**Table of transverse speed of sound, formation energy, longitudinal speed of sound and shear modulus for crystals of space group Imm2**

The table below gives calculated transverse speed of sound, formation energy, longitudinal speed of sound and shear modulus for 16 crystals of space group Imm2, obtained with PET-MAD-S 1.6+D3(BJ) as implemented in UPET 0.3.1.

| crystal | transverse speed of sound (km/s) | formation energy (eV/atom) | longitudinal speed of sound (km/s) | shear modulus (GPa) |
|---|---|---|---|---|
| Al3SbAsP | 3.205 | -0.4614 | 5.7 | 37 |
| TaNbN2 | 4.446 | -1.3985 | 7.2 | 231 |
| BaSrBi | 1.777 | -0.9917 | 2.9 | 19 |
| Cd4HgTe4Se | 1.373 | -0.4934 | 3.0 | 12 |
| Y2Sc3In2N7 | 4.418 | -1.5505 | 7.5 | 118 |
| Ga3SbAsP | 2.794 | -0.3471 | 4.8 | 40 |
| In3SbAsP | 2.144 | -0.2804 | 4.0 | 25 |
| Al5As3P2 | 3.655 | -0.6409 | 6.4 | 43 |
| Mg4HgTe5 | 1.613 | -0.8871 | 3.4 | 12 |
| Ta2Nb4AsP5 | 3.470 | -1.0582 | 6.0 | 101 |
| LuScInN3 | 3.865 | -1.4988 | 6.4 | 127 |
| TaNbP2 | 3.362 | -1.1057 | 5.9 | 101 |
| Al4GaAs5 | 3.149 | -0.5655 | 5.5 | 40 |
| YScInN3 | 4.203 | -1.4394 | 7.3 | 111 |
| Mg2HgTe2Se | 1.586 | -0.8332 | 3.4 | 13 |
| In5As3P2 | 2.216 | -0.3630 | 4.2 | 26 |

- There is a broad tendency for a higher shear modulus to go with a lower formation energy.
- Ga3SbAsP and Mg4HgTe5 go against this tendency. The shear modulus of Ga3SbAsP is higher (40 GPa compared with 12 GPa), but its formation energy, at -0.3471 eV/atom, is higher than the -0.8871 eV/atom of Mg4HgTe5.
- Averaged over the 4 entries that contain nitrogen, the formation energy is -1.4718 eV/atom, compared with -0.6690 eV/atom for the rest.